## Crystals of three elements: shear modulus, effective hole mass and longitudinal speed of sound

The table below gives calculated shear modulus, effective hole mass and longitudinal speed of sound for 13 crystals of three elements, obtained with PBEsol as implemented in the unnamed code.

```
crystal	structure	shear modulus (GPa)	hole mass (mₑ)	longitudinal speed of sound (km/s)
Ge3Se5O	P1	15	0.88	3.1
HfSi5N8	R-3m	190	0.60	9.7
ScIn3N4	P3m1	51	0.31	5.8
ScAuGe	half-Heusler	45	0.24	4.4
Zn3Te2Se	I-4m2	25	0.18	4.0
TaSbO5	Pm	68	1.97	6.4
Ge3Se4O2	P1	18	1.04	3.4
GaAlSb2	P3m1	29	0.08	4.3
Al6Sb5P	Pmm2	31	0.28	5.0
Al2AsP	P-4m2	43	0.29	6.7
ScTlS2	P6_3/mmc	32	0.30	4.1
Ga7BN8	Pm	120	0.52	7.8
LaLuSe3	Pnma	28	0.36	3.8
```

There is a broad tendency for a higher longitudinal speed of sound to go with a higher shear modulus. Al2AsP and ScIn3N4 go against this tendency. The longitudinal speed of sound of Al2AsP is higher (6.7 km/s compared with 5.8 km/s), but its shear modulus, at 43 GPa, is lower than the 51 GPa of ScIn3N4.

HfSi5N8 has the highest shear modulus of all entries, at 190 GPa. At the other end is Ge3Se5O, with 15 GPa. Of the crystals in the table, 3 contain nitrogen. Their mean shear modulus is 120 GPa, whereas the others average 33 GPa.